**Crystals that contain silicon: density and mean nearest-neighbour distance**

9 crystals that contain silicon were calculated with SevenNet-0 in SevenNet. The table gives their density and mean nearest-neighbour distance. Mean atomic mass comes from the formula, not from the calculations.

| crystal | density (g/cm³) | mean nearest-neighbour distance (Å) | mean atomic mass (u) |
|---|---|---|---|
| NiPtSi (half-Heusler) | 10.96 | 2.4029 | 93.95 |
| Ni2IrSi6 (P-3m1) | 6.26 | 2.3479 | 53.12 |
| Si3Ge4Sn (Amm2) | 4.37 | 2.4536 | 61.69 |
| ZrRuSi (Pnma) | 7.45 | 2.5867 | 73.46 |
| Zr2SiGeO8 (Cm) | 4.34 | 1.8256 | 34.26 |
| Mg4SiSnO8 (P2/m) | 4.32 | 1.9651 | 26.57 |
| Lu3Si5N9O (Pbcm) | 6.38 | 1.8121 | 44.86 |
| SiC (rock salt) | 4.00 | 2.0263 | 20.05 |
| ZrTiSi3Ge (C2) | 5.16 | 2.5987 | 49.33 |

Crystals with a higher mean atomic mass mostly have a higher density as well. Compare Si3Ge4Sn with Lu3Si5N9O: mean atomic mass 61.69 u and 44.86 u, density 4.37 g/cm³ and 6.38 g/cm³. Here the higher mean atomic mass comes with the lower density. The heavier atoms of Si3Ge4Sn do not make it denser than Lu3Si5N9O. Each atom in Si3Ge4Sn occupies 23.4 Å³, against 11.7 Å³ in Lu3Si5N9O, and density is mean atomic mass over volume per atom.